The following table contains calculated values: the band gap and maximum zone-centre phonon frequency without LO shift of 11 crystals of space group Pm, obtained with PBE+D3(BJ) in the unnamed plane-wave code.

| crystal | band gap (eV) | max. phonon at Γ, no LO shift (cm⁻¹) |
|---|---|---|
| Sc3SbTe3Se3 | 0.721 | 266.98 |
| SbAs3Te3Se3 | 0.000 | 212.88 |
| CrWO6 | 1.924 | 1030.67 |
| Zr2TeSeS2 | 0.000 | 305.31 |
| Mo4Te3Se5 | 0.608 | 330.70 |
| CrMoSO5 | 1.181 | 1007.74 |
| Bi3SbTe3Se3 | 0.338 | 167.72 |
| CrTeO6 | 0.898 | 1033.55 |
| ReMoS4 | 0.000 | 402.14 |
| In3SbTe3Se3 | 0.000 | 187.72 |
| ZnSnF6 | 1.839 | 580.76 |

A tendency can be seen in the table: a higher maximum zone-centre phonon frequency without LO shift mostly comes with a larger band gap. Not every pair follows this pattern. For ReMoS4 the maximum zone-centre phonon frequency without LO shift is 402.14 cm⁻¹ and for Sc3SbTe3Se3 it is 266.98 cm⁻¹, so ReMoS4 has the higher maximum zone-centre phonon frequency without LO shift, yet the band gap of ReMoS4, 0.000 eV, is smaller than the 0.721 eV of Sc3SbTe3Se3.